The table lists the mean nearest-neighbour distance, minimum direct gap and density of 13 crystals that contain niobium, all calculated with r2SCAN+rVV10 in VASP 6.6.1.

| crystal | structure | mean nearest-neighbour distance (Å) | minimum direct gap (eV) | density (g/cm³) |
|---|---|---|---|---|
| NbAlO4 | P-4m2 | 1.91 | 2.488 | 5.14 |
| Nb2O5 | Cm | 1.92 | 3.073 | 4.97 |
| LiNbO3 | P4mm | 1.94 | 2.966 | 3.84 |
| ScNbF8 | Amm2 | 1.97 | 4.263 | 4.15 |
| Li3NbO4 | I-43m | 1.97 | 4.421 | 4.04 |
| NbInF8 | Amm2 | 1.99 | 4.502 | 4.96 |
| NaNbO3 | R3m | 2.01 | 3.803 | 4.41 |
| NbGaC2 | R3m | 2.02 | 1.620 | 5.78 |
| Na2TaNbO6 | C2 | 2.03 | 4.396 | 5.23 |
| NbSn2BiO6 | R3 | 2.06 | 2.573 | 6.02 |
| KNbO3 | R3m | 2.07 | 3.528 | 4.64 |
| NbN | I4_1md | 2.22 | 0.841 | 8.21 |
| NbFeBi | half-Heusler | 2.61 | 1.538 | 10.83 |

The density and the minimum direct gap tend to move in opposite directions. Where the density is higher, the minimum direct gap is mostly smaller. Compare NbInF8 and LiNbO3: the density is 4.96 g/cm³ for NbInF8 and 3.84 g/cm³ for LiNbO3, while the minimum direct gap is 4.502 eV and 2.966 eV. Against the tendency, the minimum direct gap of NbInF8 is larger.